The lattice parameter a and density of crystals with the rutile structure as calculated

Here we gather the calculated lattice parameter a and density of 9 crystals with the rutile structure. Every value was obtained with r2SCAN using the unnamed plane-wave code.

| crystal | a (Å) | density (g/cm³) |
|---|---|---|
| W2N | 5.1225 | 17.0 |
| TaO2 | 4.9596 | 10.1 |
| RuO2 | 4.4792 | 7.1 |
| RuSe2 | 5.6361 | 7.1 |
| CoGe2 | 5.6384 | 6.8 |
| RuS2 | 5.3413 | 5.3 |
| TiSe2 | 6.1843 | 5.0 |
| GeS2 | 5.9353 | 3.8 |
| CaBr2 | 6.8092 | 3.3 |

On the whole, the lattice parameter a and the density move in opposite directions: where the lattice parameter a is larger, the density is mostly lower, with some exceptions. A counterexample is provided by W2N, whose lattice parameter a of 5.1225 Å is larger than the 4.4792 Å of RuO2, while its density (17.0 g/cm³) is nevertheless higher than the 7.1 g/cm³ of RuO2.